The following table gathers 11 films with (11-20) faces, together with their minimum direct gap, electron affinity and surface energy as calculated at the optB88-vdW level in CP2K.

```
crystal	crystal structure	film	minimum direct gap (eV)	electron affinity (eV)	surface energy (J/m²)
AlGaAsN(11-20)	P3m1	7.1 Å	0.488	4.761	0.3
InAlSb2(11-20)	P3m1	6.7 Å	0.984	4.427	0.5
ZnSiN2(11-20)	P3m1	7.6 Å	1.030	4.397	1.2
Si2GeC(11-20)	P6_3mc	6.9 Å	0.498	3.988	0.4
CdTe(11-20)	wurtzite	6.9 Å	1.757	3.860	0.3
AlInSbN(11-20)	P3m1	3.9 Å	1.379	3.801	0.3
ZnCdTeSe(11-20)	R3m	4.3 Å	2.069	3.627	0.3
SnPbSe2(11-20)	R-3m	4.3 Å	1.429	3.526	0.3
Hf2CN4(11-20)	P-3m1	3.5 Å	1.674	3.514	1.4
RbLaS2(11-20)	R-3m	8.5 Å	2.370	2.037	0.8
Li2ClF(11-20)	P3m1	10.7 Å	5.438	2.003	0.1
```

The electron affinity ranges from 2.003 eV for Li2ClF(11-20) up to 4.761 eV for AlGaAsN(11-20). If you plot the minimum direct gap against the electron affinity, most points follow a falling trend, so a larger electron affinity usually means a smaller minimum direct gap. You can see an exception in CdTe(11-20) and SnPbSe2(11-20): CdTe(11-20) has the larger electron affinity of the two, 3.860 eV compared with 3.526 eV, and still its minimum direct gap (1.757 eV) is larger than that of SnPbSe2(11-20) (1.429 eV). Although the electron affinity of RbLaS2(11-20) (2.037 eV) is close to that of Li2ClF(11-20) (2.003 eV), the minimum direct gap is 2.370 eV for RbLaS2(11-20) and 5.438 eV for Li2ClF(11-20). Grouping the crystals gives the following means for the electron affinity: 4.330 eV for the 3 that contain aluminium, and 3.369 eV for the remainder.